# Calculated distance to the site's neighbours and substitution energy for phosphorus-doped crystals that contain sulfur

For 13 phosphorus-doped crystals that contain sulfur we calculated the distance to the site's neighbours and substitution energy with MACE-MPA-0+D3(BJ), using MACE, and the results are collected in the following table.

| crystal | crystal structure | defect | mean distance to neighbours (Å) | substitution energy (eV) |
|---|---|---|---|---|
| BiSbTe2S | R3m | P-doped, cell of 35 atoms | 2.8954 | 1.3 |
| Sn4Se3S5 | Cm | P-doped, cell of 24 atoms | 2.5687 | 1.9 |
| ZrTiS4 | P-3m1 | P-doped, cell of 24 atoms | 2.5830 | 2.4 |
| W2Te2SeS | P3m1 | P-doped, cell of 24 atoms | 2.4064 | 1.2 |
| WSeS | – | P-doped, sheet, cell of 36 atoms | 2.4345 | 0.9 |
| Mo2Se3S | P3m1 | P-doped, cell of 24 atoms | 2.4035 | 1.6 |
| W3MoS8 | P-6m2 | P-doped, cell of 36 atoms | 2.4147 | 1.6 |
| PtSn2S6 | C2/m | P-doped, cell of 27 atoms | 2.4925 | 1.5 |
| Mo4Se3S5 | P3m1 | P-doped, cell of 36 atoms | 2.4102 | 1.6 |
| MoTeS | P3m1 | P-doped, cell of 36 atoms | 2.4351 | −0.1 |
| Zn2HgSeS2 | P3m1 | P-doped, cell of 36 atoms | 2.4275 | 0.7 |
| Bi2Te2S | R-3m | P-doped, cell of 35 atoms | 2.7234 | 1.1 |
| Bi4Te3S3 | – | P-doped, sheet, cell of 20 atoms | 2.7378 | 1.4 |

The substitution energy spans from −0.1 eV for P-doped MoTeS to 2.4 eV for P-doped ZrTiS4. Knowing the distance to the site's neighbours of a crystal here tells us little about its substitution energy. The mean substitution energy is 1.0 eV for the 5 crystals that contain tellurium and 1.5 eV for those that do not.